Crystals of space group P-4m2 that contain phosphorus: calculated density, band gap and lattice parameter a

Calculations with r2SCAN in VASP 6.6.1 were carried out for 9 crystals of space group P-4m2 that contain phosphorus, and the resulting density, band gap and lattice parameter a are collected below. Mean atomic masses are given for reference and were obtained from the formulae, not from the calculations.

```
crystal     mean atomic mass (u)  density (g/cm³)  band gap (eV)  a (Å)
Al5GaP6                     32.5            2.643           1.90   3.87
Ga3BP2N2                    38.7            4.785           0.53   3.36
ZnSiP2                      38.9            3.429           1.00   3.72
InBP2                       46.9            4.366           0.47   3.59
AlGa2InP4                   50.6            3.894           1.74   3.93
In3BP2N2                    55.7            5.507           0.00   3.55
AlGaIn2P4                   56.3            4.083           1.75   4.01
GaSbP2                      63.4            4.247           0.00   3.93
In3AuP2Te2                 107.3            6.068           0.00   4.33
```

A larger lattice parameter a mostly goes with a higher mean atomic mass. One departure from this is found for Al5GaP6 compared with In3BP2N2. The lattice parameter a is larger for Al5GaP6 (3.87 Å against 3.55 Å), but the mean atomic mass is lower (32.5 u against 55.7 u). Some of the crystals considered exist only on paper. Calculations of this kind do not settle whether all of them can be made.